**A table of density of states near the Fermi level, distance to the site's neighbours and change in volume per atom for point defects in crystals that contain zirconium**

Each row of the table is one of 9 point defects in crystals that contain zirconium. The density of states near the Fermi level, distance to the site's neighbours and change in volume per atom are given for each. The calculations used r2SCAN and were run in GPAW 26.7.0.

| crystal | crystal structure | defect | DOS within 0.4 eV of the Fermi level (states/eV per atom) | mean distance to neighbours (Å) | change in volume (%) |
|---|---|---|---|---|---|
| ZrW2 | cubic Laves | 25% Sc | 0.552 | 3.19 | -0.30 |
| ZrV2 | cubic Laves | 25% Ti | 1.700 | 3.01 | -1.97 |
| ZrAl3 | I4/mmm | 16.7% Hg | 0.305 | 2.96 | 5.26 |
| ZrCo2 | cubic Laves | 25% Nb | 1.248 | 2.83 | -1.72 |
| ZrMo2 | cubic Laves | 25% Nb | 0.740 | 2.72 | 2.43 |
| ZrRuP | P-62m | 16.7% As | 0.494 | 2.69 | 1.25 |
| ZrNbCN | R3m | 25% S | 0.225 | 2.51 | 6.61 |
| ZrTi3Nb2N6 | P4/mmm | 16.7% C | 0.388 | 2.16 | 0.84 |
| Sr2ZrRuO6 | I4/m | 16.7% N | 0.128 | 2.03 | 1.09 |

The density of states near the Fermi level and the distance to the site's neighbours tend to rise together in this table. A crystal with a higher density of states near the Fermi level will most often have a larger distance to the site's neighbours. A few may break the pattern. Not every pair follows the trend. For ZrCo2 with 25% Nb the density of states near the Fermi level is 1.248 states/eV per atom and the distance to the site's neighbours is 2.83 Å. For ZrW2 with 25% Sc they are 0.552 states/eV per atom and 3.19 Å. So ZrCo2 with 25% Nb has the higher density of states near the Fermi level, but its distance to the site's neighbours is smaller. Look also at ZrMo2 with 25% Nb and ZrAl3 with 16.7% Hg. Here ZrMo2 with 25% Nb has the higher density of states near the Fermi level of the two, with 0.740 states/eV per atom against 0.305 states/eV per atom. Still, its distance to the site's neighbours of 2.72 Å is smaller than the 2.96 Å found for ZrAl3 with 16.7% Hg. In this set, ZrV2 with 25% Ti has the highest density of states near the Fermi level: 1.700 states/eV per atom. Sr2ZrRuO6 with 16.7% N lies at the other end, with 0.128 states/eV per atom.